### Results for single layers: band gap, electron affinity and ionisation energy

Below are the band gap, electron affinity and ionisation energy of 9 single layers. They were calculated with GPAW, using PBEsol. All structures used here had been relaxed beforehand with r2SCAN+D3(BJ).

| crystal | band gap (eV) | electron affinity (eV) | ionisation energy (eV) |
|---|---|---|---|
| CdMoTeO6 | 3.07 | 4.8 | 7.9 |
| HfS2 | 1.15 | 5.2 | 6.4 |
| InS | 1.78 | 4.6 | 6.4 |
| HfTiS4 | 0.37 | 5.7 | 6.1 |
| MoS2 | 1.66 | 4.3 | 6.0 |
| Pt2SnSe4S2 | 1.70 | 4.3 | 6.0 |
| HfS3 | 0.99 | 4.9 | 5.9 |
| ZrPtSn2Se8 | 0.32 | 5.5 | 5.8 |
| Bi2Te3 | 0.92 | 4.5 | 5.4 |

The calculated band gap was largest for CdMoTeO6 (3.07 eV) and smallest for ZrPtSn2Se8 (0.32 eV). As a tendency, the ionisation energy was higher for crystals with a larger band gap. Against this tendency, the ionisation energy of Pt2SnSe4S2 (6.0 eV) was lower than that of HfS2 (6.4 eV), even though its band gap was larger (1.70 eV against 1.15 eV). Of the entries, 3 contain hafnium. Their mean band gap was 0.84 eV, compared with 1.57 eV for the others.